Calculated change in volume per atom and distance to the site's neighbours of point defects in crystals that contain carbon

Listed below are 13 point defects in crystals that contain carbon and their change in volume per atom and distance to the site's neighbours, each computed in Quantum ESPRESSO with LDA.

```
crystal    crystal structure                      defect  change in volume (%)  mean distance to neighbours (Å)
ZrHfCN                   R3m   S-doped, cell of 28 atoms                 2.586                            2.452
Hf2TiC3                 Immm                     16.7% N                -1.022                            2.236
Hf2InC              P6_3/mmc                       25% B                 1.669                            2.285
NaCNO                    R3m  Li-doped, cell of 32 atoms                -3.001                            2.227
V4AlC3              P6_3/mmc                     16.7% B                 0.861                            2.095
SiC                      R3m   B-doped, cell of 40 atoms                 1.074                            1.933
Ti4AlInC2              P-6m2  Si-doped, cell of 32 atoms                -1.042                            2.913
Sc4C3                   R-3m                     16.7% N                -1.712                            2.348
HfTiC2                  R-3m  Ta-doped, cell of 28 atoms                 0.649                            2.191
VC                 rock salt                    12.5% Ti                 1.496                            2.079
Hf4Nb2CN5              P-3m1                       20% O                 0.144                            2.259
Al3InC3                P-6m2  Tl-doped, cell of 28 atoms                 0.299                            2.117
Ge3C                     R3m  Sb-doped, cell of 28 atoms                 2.044                            2.476
```

The changes in volume per atom and distances to the site's neighbours in the table show no consistent connection. For Hf2TiC3 with 16.7% N and Si-doped Ti4AlInC2, the changes in volume per atom agree closely (-1.022 % and -1.042 %), while the distance to the site's neighbours is 2.236 Å for the first and 2.913 Å for the second.